Crystals of three elements: formation energy and maximum zone-centre phonon frequency without LO shift

For each of 12 crystals of three elements, the table shows the formation energy and maximum zone-centre phonon frequency without LO shift. These are calculated values (PBEsol+D3(BJ), VASP).

| crystal | structure | formation energy (eV/atom) | max. phonon at Γ, no LO shift (cm⁻¹) |
|---|---|---|---|
| ZnBeS2 | P-4m2 | −0.99 | 582.7 |
| Ca3TeC | Pm-3m | −0.64 | 379.3 |
| Ca3SeC | Pm-3m | −0.64 | 403.5 |
| Ca3CS | Pm-3m | −0.62 | 419.1 |
| In2SeS | R3m | −0.50 | 270.8 |
| Al4As3P | Amm2 | −0.39 | 415.0 |
| MgGeP2 | I-42d | −0.25 | 396.1 |
| Al4SbAs3 | P-43m | −0.25 | 391.3 |
| AlBP2 | P-4m2 | −0.22 | 677.9 |
| GaBP2 | P-4m2 | −0.20 | 686.6 |
| Hg3PbTe4 | P-43m | 0.01 | 129.3 |
| InBP2 | P-4m2 | 0.06 | 650.3 |

Sorting by formation energy leaves the maximum zone-centre phonon frequency without LO shift scattered without a visible pattern. The range of maximum zone-centre phonon frequency without LO shift runs from 129.3 cm⁻¹ for Hg3PbTe4 up to 686.6 cm⁻¹ for GaBP2.

The maximum zone-centre phonon frequency without LO shift has no steady trend down the group: AlBP2 677.9 cm⁻¹, GaBP2 686.6 cm⁻¹, InBP2 650.3 cm⁻¹. In the table, 3 crystals contain boron. Their mean maximum zone-centre phonon frequency without LO shift is 671.6 cm⁻¹, compared with 376.3 cm⁻¹ for the rest.